The values in the table below are the net spin moments per atom of 9 crystals that contain oxygen, calculated with PBEsol using SIESTA 5.4.2. The mean atomic mass is listed only for reference, since it follows from the formula rather than from the calculations.

| crystal | net moment per atom (μB) | mean atomic mass (u) |
|---|---|---|
| NaFeO2 (C2/m) | 0.000 | 28 |
| Li3Fe3PdO8 (R-3m) | 0.944 | 28 |
| TiFeCoO5 (Amm2) | 0.000 | 30 |
| NiO (Cmcm) | 0.000 | 37 |
| Sr2MnGeO6 (P-3m1) | 0.300 | 40 |
| LuScFe4O8 (C2/m) | 1.284 | 41 |
| Sr2TiRuO6 (P4/mmm) | 0.000 | 42 |
| BaFe2SnO6 (R32) | 0.638 | 46 |
| TaRuO4 (P2_1/c) | 0.043 | 58 |

Averaged over the 5 crystals that contain iron, the net spin moment per atom is 0.573 μB, compared with 0.086 μB for the rest. I looked for a link between the mean atomic mass and the net spin moment per atom, but within this table there is none that stands out.